The table below lists 11 films with (100) faces with their band gap, ionisation energy and electron affinity, all calculated with LDA in GPAW. The geometries come from an earlier relaxation with PBE.

| crystal | crystal structure | film | band gap (eV) | ionisation energy (eV) | electron affinity (eV) |
|---|---|---|---|---|---|
| TaIrSi2(100) | Pmn2_1 | 4.1 Å | 0.196 | 5.035 | 4.8 |
| Na2MgZnSb2(100) | – | 9 Å, Mg at the surface | 0.269 | 3.668 | 3.4 |
| SnO2(100) | – | 7 Å, O at the surface | 1.480 | 8.322 | 6.8 |
| SiGeO4(100) | P-42_1m | 8.7 Å | 2.671 | 8.485 | 5.8 |
| Ga3BiAs2(100) | I-4m2 | 4.2 Å | 0.511 | 4.660 | 4.1 |
| HfO2(100) | P4_2/nmc | 10.8 Å | 3.717 | 6.201 | 2.5 |
| Cd2HgTe3(100) | I-4m2 | 4.7 Å | 1.573 | 5.449 | 3.9 |
| LiP5(100) | Pna2_1 | 5.2 Å | 0.615 | 4.753 | 4.1 |
| Ga3As2N(100) | Imm2 | 7.6 Å | 1.128 | 5.353 | 4.2 |
| Si2SnC3(100) | Imm2 | 9.7 Å | 0.290 | 5.387 | 5.1 |
| Al2O3(100) | C2/m | 11.6 Å | 4.266 | 7.277 | 3.0 |

Of all the crystals listed, Al2O3(100) has the largest band gap at 4.266 eV, while TaIrSi2(100) has the smallest at 0.196 eV. On the whole, the band gap goes up with the ionisation energy: where the ionisation energy is higher, the band gap is mostly larger too.

One exception is TaIrSi2(100) compared with Ga3BiAs2(100): TaIrSi2(100) has the higher ionisation energy of the two (5.035 eV against 4.660 eV), yet its band gap is smaller (0.196 eV against 0.511 eV). The 4 crystals that contain oxygen have a mean band gap of 3.034 eV, compared with 0.655 eV for the others.